This table holds calculated substitution energy and change in volume per atom for 13 point defects in crystals that contain zirconium. The calculations used PET-OMat-S and were run in UPET.

| crystal | crystal structure | defect | substitution energy (eV) | change in volume (%) |
|---|---|---|---|---|
| ZrHfC2 | R-3m | P-doped, cell of 28 atoms | 0.162 | 2.96 |
| ZrZn2 | cubic Laves | In-doped, cell of 24 atoms | 0.150 | 1.99 |
| ZrHf2TiO8 | I-4 | Cu-doped, cell of 48 atoms | 9.745 | 0.50 |
| ZrSi2 | Fddd | Ga-doped, cell of 36 atoms | 0.392 | 0.49 |
| SrZrGa4Pd4 | P4mm | Pt-doped, cell of 30 atoms | -0.438 | 0.00 |
| ZrFe2 | I4_1/amd | Sc-doped, −1.5% biaxial strain in the (001) plane, cell of 24 atoms | -0.054 | -0.15 |
| ZrV2 | I4_1/amd | Hf-doped, +2.4% biaxial strain in the (001) plane, cell of 24 atoms | -0.053 | -0.18 |
| ZrHfTi2Si8 | Cm | W-doped, cell of 24 atoms | 1.762 | -0.28 |
| Zr3HfN4 | Pm-3m | Ti-doped, cell of 32 atoms | 0.373 | -0.75 |
| Zr3HfO8 | I-42m | Ta-doped, cell of 48 atoms | 1.860 | -0.82 |
| ZrTi5 | P-6m2 | Ta-doped, cell of 24 atoms | 0.119 | -1.12 |
| Zr2InPd2Sb | I-42d | Co-doped, cell of 24 atoms | 0.558 | -1.45 |
| Zr4H7O | P-43m | Nb-doped, cell of 24 atoms | 1.462 | -1.64 |

P-doped ZrHfC2 and Nb-doped Zr4H7O mark the two ends of the change in volume per atom range. The value is 2.96 % for P-doped ZrHfC2 and -1.64 % for Nb-doped Zr4H7O. We find no clear trend of the change in volume per atom with the substitution energy in this set. Each defect is neutral. Its energy assumes that atoms are exchanged with the pure elements.